# Worked example on films with (100) faces: mean nearest-neighbour distance and surface energy

For this exercise, the mean nearest-neighbour distance and surface energy of 11 films with (100) faces were calculated with PET-OMat-S, using UPET 0.3.1, and collected in the table below.

```
crystal,crystal structure,film,mean nearest-neighbour distance (Å),surface energy (J/m²)
MnMo(100),Cmmm,10.9 Å,2.53,2.74
PtRu(100),Pmn2_1,4.1 Å,2.50,2.32
TaAl3(100),I4/mmm,3.9 Å,2.66,1.85
Ti2Ag2SiGe(100),Pmn2_1,5.7 Å,2.57,1.50
ScCu3(100),I4/mmm,7.9 Å,2.62,1.35
Pt2SiGe(100),Pmn2_1,7.2 Å,2.42,1.18
CaPd2Ge2(100),I4/mmm,6.5 Å,2.60,0.86
FeTeS(100),Pmn2_1,3.6 Å,2.22,0.58
GaAlAs2(100),Pmn2_1,4.1 Å,2.42,0.49
SrCu2Sb2(100),P4/nmm,4.5 Å,2.69,0.49
Ag2IBr(100),P4/nmm,4.3 Å,2.71,0.00
```

The surface energy was highest for MnMo(100) and lowest for Ag2IBr(100), with values of 2.74 J/m² and 0.00 J/m². We found no clear connection between mean nearest-neighbour distance and surface energy among these crystals.